Computed band gap, density and volume per atom of selected crystals of three elements

The table lists the band gap, density and volume per atom of 9 crystals of three elements, calculated with r2SCAN in the unnamed code. The mean atomic mass is taken from the formula, so it is not an output of the calculations.

| crystal | structure | mean atomic mass (u) | band gap (eV) | density (g/cm³) | volume per atom (Å³) |
|---|---|---|---|---|---|
| CdSnP2 | I-42d | 73.3 | 0.78 | 4.767 | 25.5 |
| Al3Sb2N | P3m1 | 56.4 | 0.00 | 4.125 | 22.7 |
| Al3In2P5 | Imm2 | 46.5 | 1.58 | 3.441 | 22.5 |
| ZrHfAl4 | F-43m | 62.9 | 0.00 | 6.026 | 17.3 |
| InPt5As | P4/mmm | 166.4 | 0.00 | 16.843 | 16.4 |
| Y2Ge2O7 | C2/m | 39.6 | 4.77 | 4.659 | 14.1 |
| Na6SO5 | P3 | 20.8 | 1.88 | 2.506 | 13.8 |
| TiNiSi2 | P4/mmm | 40.7 | 0.00 | 5.392 | 12.5 |
| Hf2CN | C2/m | 95.7 | 0.00 | 13.194 | 12.1 |

Crystals with a higher density mostly have a higher mean atomic mass as well. Y2Ge2O7 goes against this tendency: its density is higher than that of Al3In2P5 (4.659 g/cm³ against 3.441 g/cm³), yet its mean atomic mass is lower (39.6 u against 46.5 u).

Density is the mean atomic mass divided by the volume per atom. For Al3In2P5 the volume per atom is 22.5 Å³, against 14.1 Å³ for Y2Ge2O7, and this outweighs the heavier atoms of Al3In2P5, which is therefore the less dense crystal. The density ranges from 2.506 g/cm³ for Na6SO5 to 16.843 g/cm³ for InPt5As.